The bulk moduli shown here for 6 crystals of the CsCl type were not measured but calculated, with HSE06 as implemented in the unnamed plane-wave code. Unlike the other columns, the mean atomic mass was derived from the formula of each crystal rather than calculated.

\begin{tabular}{lrr}
\hline
crystal & mean atomic mass (u) & bulk modulus (GPa) \\
\hline
RuAl & 64.0 & 226 \\
CoAl & 43.0 & 204 \\
CoGa & 64.3 & 204 \\
TiCo & 53.4 & 204 \\
NiAl & 42.8 & 172 \\
CuZn & 64.5 & 110 \\
\hline
\end{tabular}

The highest bulk modulus in the table was found for RuAl (226 GPa), the lowest for CuZn (110 GPa). For these crystals, the mean atomic mass was not a useful guide to the bulk modulus, as the two showed no clear relation.

The mean atomic mass was almost equal for RuAl (64.0 u) and CuZn (64.5 u), whereas the bulk modulus was 226 GPa for the former and 110 GPa for the latter. Among the crystals in the table, 3 contain cobalt. Their mean bulk modulus was 204 GPa, while that of the others was 169 GPa.